This table gives 11 films that contain hafnium and their work function and density of states near the Fermi level. All values come from PBE calculations run in SIESTA. The geometries come from an earlier relaxation with LDA.

```
crystal          crystal structure                     film  work function (eV)  DOS within 0.2 eV of the Fermi level (states/eV per atom)
Hf2Si(101)                       –  10 Å, Si at the surface                 3.1                                                      0.609
HfTi5N6(100)                  C2/m                   13.5 Å                 2.8                                                      0.388
ZrHfN2(11-20)                P-6m2                    6.2 Å                 3.1                                                      0.574
HfGe2(001)                    Cmcm                    9.3 Å                 4.1                                                      0.352
Hf2Ti3Si5(010)                   –  10 Å, Hf at the surface                 3.1                                                      0.556
HfC(001)                 rock salt                    9.2 Å                 3.7                                                      0.154
Hf10Ga2Si3(101)                  –  10 Å, Ga at the surface                 3.3                                                      0.764
Hf10Al2Si3(101)                  –  10 Å, Al at the surface                 3.3                                                      0.780
Hf10Si3Ge2(101)                  –  10 Å, Ge at the surface                 3.1                                                      0.597
HfTiTaN3(11-20)               P3m1                    7.7 Å                 3.1                                                      0.496
HfNbN2(11-20)                P-3m1                    6.0 Å                 3.5                                                      0.630
```

The density of states near the Fermi level ranges from 0.154 states/eV per atom for HfC(001) to 0.780 states/eV per atom for Hf10Al2Si3(101). The work function does not follow the density of states near the Fermi level in any clear way here. The 5 crystals that contain silicon have a mean density of states near the Fermi level of 0.661 states/eV per atom. The others have a mean of 0.432 states/eV per atom.